# Table of band gap, ionisation energy and electron affinity for films that contain magnesium

The table below lists the band gap, ionisation energy and electron affinity of 12 films that contain magnesium, all of which I calculated with r2SCAN+rVV10 in VASP 6.6.1. All structures were taken from an earlier relaxation with r2SCAN.

```
crystal          crystal structure    film  band gap (eV)  ionisation energy (eV)  electron affinity (eV)
Mg2TaN3(010)                  C2/m  13.9 Å            0.5                   4.720                   4.173
KMgBi(100)                  P4/nmm  12.2 Å            0.7                   3.683                   2.936
MgSiAs2(110)                 I-42d   8.4 Å            1.1                   5.394                   4.300
MgHg2Te3(100)                I-4m2   9.2 Å            1.3                   5.433                   4.155
MgGeP2(010)                 Pna2_1  16.3 Å            1.6                   5.673                   4.048
MgBeHgS3(11-20)               P3m1   7.7 Å            2.3                   6.049                   3.757
MgCdSe2(11-20)                 R3m  10.8 Å            2.3                   6.204                   3.898
MgZnO2(11-20)                 P3m1   8.2 Å            2.6                   5.850                   3.276
Mg2SeS(110)                 P4/mmm  10.6 Å            3.1                   5.773                   2.714
MgTe(11-20)               wurtzite  11.4 Å            3.3                   6.145                   2.892
MgSiO3(001)                   C2/c   4.9 Å            4.0                   6.023                   2.001
MgHf2O5(001)                  Cmcm  15.5 Å            4.2                   5.661                   1.509
```

I found the largest band gap for MgHf2O5(001), at 4.2 eV, while the smallest belongs to Mg2TaN3(010), at 0.5 eV. When I compared the band gap with the electron affinity, a larger band gap was most of the time linked to a smaller electron affinity. An example that breaks the pattern is MgGeP2(010) compared with KMgBi(100). Its band gap (1.6 eV) is larger than that of KMgBi(100) (0.7 eV), and still its electron affinity (4.048 eV) is larger than the 2.936 eV of KMgBi(100). For the 3 crystals that contain oxygen, I got a mean band gap of 3.6 eV, compared with 1.8 eV for all other crystals in the table.